This table gives the change in volume per atom and distance to the site's neighbours of 11 bromine-doped crystals as calculated with MACE-MPA-0+D3(BJ) in MACE.

```json
[
  {"crystal": "Mo2TeSeS2", "crystal structure": "P3m1", "defect": "Br-doped, cell of 24 atoms", "change in volume (%)": 2.37, "mean distance to neighbours (Å)": 2.62},
  {"crystal": "GaInSeS", "crystal structure": "P3m1", "defect": "Br-doped, cell of 32 atoms", "change in volume (%)": 0.41, "mean distance to neighbours (Å)": 2.79},
  {"crystal": "Ga4Se3S", "crystal structure": "P3m1", "defect": "Br-doped, cell of 32 atoms", "change in volume (%)": 0.24, "mean distance to neighbours (Å)": 2.60},
  {"crystal": "GaInSe2", "crystal structure": "P3m1", "defect": "Br-doped, cell of 32 atoms", "change in volume (%)": -0.42, "mean distance to neighbours (Å)": 2.79},
  {"crystal": "GaInTeSe", "crystal structure": "R3m", "defect": "Br-doped, −2.4% biaxial strain in the (0001) plane, cell of 28 atoms", "change in volume (%)": 0.36, "mean distance to neighbours (Å)": 2.81},
  {"crystal": "Bi4Se3", "crystal structure": "R-3m", "defect": "Br-doped, +0.8% biaxial strain in the (0001) plane, cell of 28 atoms", "change in volume (%)": 0.71, "mean distance to neighbours (Å)": 3.18},
  {"crystal": "Bi2Sb2Te5S", "crystal structure": "Pm", "defect": "Br-doped, cell of 40 atoms", "change in volume (%)": 1.40, "mean distance to neighbours (Å)": 3.12},
  {"crystal": "Mo2TeSe3", "crystal structure": "P-6m2", "defect": "Br-doped, cell of 36 atoms", "change in volume (%)": -0.28, "mean distance to neighbours (Å)": 2.63},
  {"crystal": "W2Mo2SeS7", "crystal structure": "P3m1", "defect": "Br-doped, cell of 48 atoms", "change in volume (%)": 1.00, "mean distance to neighbours (Å)": 2.62},
  {"crystal": "Sb2TeSe2", "crystal structure": "R3m", "defect": "Br-doped, +2% biaxial strain in the (0001) plane, cell of 35 atoms", "change in volume (%)": 0.64, "mean distance to neighbours (Å)": 3.03},
  {"crystal": "ZnCdSeS", "crystal structure": "P3m1", "defect": "Br-doped, cell of 36 atoms", "change in volume (%)": 1.08, "mean distance to neighbours (Å)": 2.76}
]
```

For this set of crystals, knowing the change in volume per atom says little about the distance to the site's neighbours.